Defect formation energy and maximum gap near the Fermi level of oxygen vacancies

The table below holds defect formation energy and maximum gap near the Fermi level for 20 oxygen vacancies. All values were calculated with PBEsol using ABINIT.

| crystal | crystal structure | defect | defect formation energy (eV) | max. gap near the Fermi level (eV) |
|---|---|---|---|---|
| Rb2KTaO8 | I-42m | O vacancy (site 2 of 2), cell of 23 atoms | −0.005 | 3.094 |
| SnO2 | P4_2/mnm | O vacancy, cell of 23 atoms | 1.485 | 1.048 |
| BeO | wurtzite | O vacancy, cell of 35 atoms | 1.865 | 4.643 |
| SnSiO4 | P2 | O vacancy (site 4 of 6), cell of 35 atoms | 1.930 | 2.859 |
| NaHO | P2_1/m | O vacancy, cell of 23 atoms | 3.639 | 3.424 |
| SiGeSn2O8 | Immm | O vacancy (next to 1 Si and 2 Sn), cell of 23 atoms | 3.847 | 1.162 |
| WO3 | P4/nmm | O vacancy (next to 1 W), cell of 31 atoms | 3.947 | 0.765 |
| Ba2ZnO3 | C2/c | O vacancy (site 3 of 4), cell of 23 atoms | 4.179 | 1.474 |
| AlGa3O6 | Cm | O vacancy (site 6 of 6), cell of 29 atoms | 4.945 | 2.184 |
| Rb2WO4 | C2/m | O vacancy (site 1 of 3), cell of 27 atoms | 4.967 | 2.432 |
| MgGa2O4 | Imma | O vacancy (next to 3 Ga and 1 Mg), cell of 27 atoms | 4.972 | 1.427 |
| NbAlPb2O6 | P4/mmm | O vacancy (next to 1 Al and 1 Nb), cell of 29 atoms | 5.138 | 1.094 |
| TaNbO5 | Amm2 | O vacancy (next to 2 Ta), +1% biaxial strain in the (001) plane, cell of 27 atoms | 5.274 | 2.033 |
| Sr2TaGaO6 | I4/m | O vacancy (6-fold site), cell of 29 atoms | 5.723 | 2.214 |
| MgSiO3 | C2/m | O vacancy (next to 1 Si), cell of 29 atoms | 5.828 | 3.329 |
| Al2GaInO6 | Cm | O vacancy (next to 3 Al), cell of 29 atoms | 6.379 | 1.415 |
| Al3GaO6 | Cm | O vacancy (site 1 of 6), cell of 29 atoms | 6.521 | 2.587 |
| LiTaO3 | R3c | O vacancy, cell of 39 atoms | 6.602 | 2.993 |
| YTaO4 | P2/c | O vacancy (3-fold site), cell of 23 atoms | 6.671 | 2.809 |
| LiAlO2 | R-3m | O vacancy, cell of 27 atoms | 6.888 | 4.115 |

Range of maximum gap near the Fermi level: from 0.765 eV for the O vacancy in WO3 to 4.643 eV for the O vacancy in BeO. Checked maximum gap near the Fermi level against defect formation energy: no clear connection in these data. Maximum gap near the Fermi level is almost the same for the O vacancy in SnSiO4 and the O vacancy in YTaO4, 2.859 eV and 2.809 eV. Defect formation energy differs clearly: 1.930 eV and 6.671 eV.